# Results for crystals that contain carbon: minimum direct gaps

Calculated minimum direct gaps are given for 13 crystals that contain carbon. The calculations used GLLB-SC and were run in GPAW. The crystal structures had been relaxed with PBE before these calculations. Mean atomic masses in the table are derived from the formulae, not from the calculations.

| crystal | structure | mean atomic mass (u) | minimum direct gap (eV) |
|---|---|---|---|
| SiGePb2C4 | P3m1 | 70.4 | 0.46 |
| Si3Ge3SnC | Cm | 54.1 | 0.47 |
| Si9SnC2 | P3 | 33.0 | 1.62 |
| HfSi7C8 | P3m1 | 29.4 | 1.99 |
| SiC | R-3m | 20.0 | 2.20 |
| HfSi5C6 | P3m1 | 32.6 | 2.26 |
| Si4SnC5 | Cm | 29.1 | 2.38 |
| SiSnC2 | R3m | 42.7 | 2.80 |
| Si4GeC5 | Cm | 24.5 | 3.12 |
| SiC | wurtzite | 20.0 | 5.48 |
| LiC | Immm | 9.5 | 5.97 |
| ZnCO3 | R-3c | 25.1 | 6.87 |
| MgCO3 | R-3c | 16.9 | 8.91 |

Of the crystals listed, MgCO3 has the largest minimum direct gap, at 8.91 eV, and SiGePb2C4 the smallest, at 0.46 eV. A higher mean atomic mass mostly goes with a smaller minimum direct gap in this set.

The tendency does not hold for SiSnC2 compared with HfSi7C8. With a higher mean atomic mass (42.7 u, against 29.4 u for HfSi7C8), SiSnC2 has a larger minimum direct gap, 2.80 eV against 1.99 eV. The 10 crystals that contain silicon have a mean minimum direct gap of 2.28 eV. For the others the mean is 7.25 eV.